### Table of elastic constant C33 and volume per atom for crystals of space group R3m

The following table holds calculated values. It gives the elastic constant C33 and volume per atom for 8 crystals of space group R3m. The calculations used PET-OMAD-S in UPET.

<table>
<tr><th>crystal</th><th>C33 (GPa)</th><th>volume per atom (Å³)</th></tr>
<tr><td>GaInBiAs</td><td>85.00</td><td>29.912</td></tr>
<tr><td>BaSiGe</td><td>113.45</td><td>27.500</td></tr>
<tr><td>AlIn4As5</td><td>103.25</td><td>27.149</td></tr>
<tr><td>Ga2In5As7</td><td>104.00</td><td>26.709</td></tr>
<tr><td>Al2B2Sb3As</td><td>162.93</td><td>21.906</td></tr>
<tr><td>Si2Ge3Sn2C</td><td>153.14</td><td>21.345</td></tr>
<tr><td>ZrSi6Ge2C5</td><td>174.04</td><td>13.707</td></tr>
<tr><td>TaMoN</td><td>465.37</td><td>12.388</td></tr>
</table>

In most cases, the crystal with the higher elastic constant C33 has the smaller volume per atom. BaSiGe and AlIn4As5 go against this tendency. The elastic constant C33 of BaSiGe is higher, at 113.45 GPa against 103.25 GPa. Yet its volume per atom is larger, at 27.500 Å³ against 27.149 Å³. TaMoN has the highest elastic constant C33 in the table, at 465.37 GPa. GaInBiAs has the lowest, at 85.00 GPa. The 3 crystals that contain indium have a mean elastic constant C33 of 97.42 GPa. The remaining crystals have a mean of 213.79 GPa.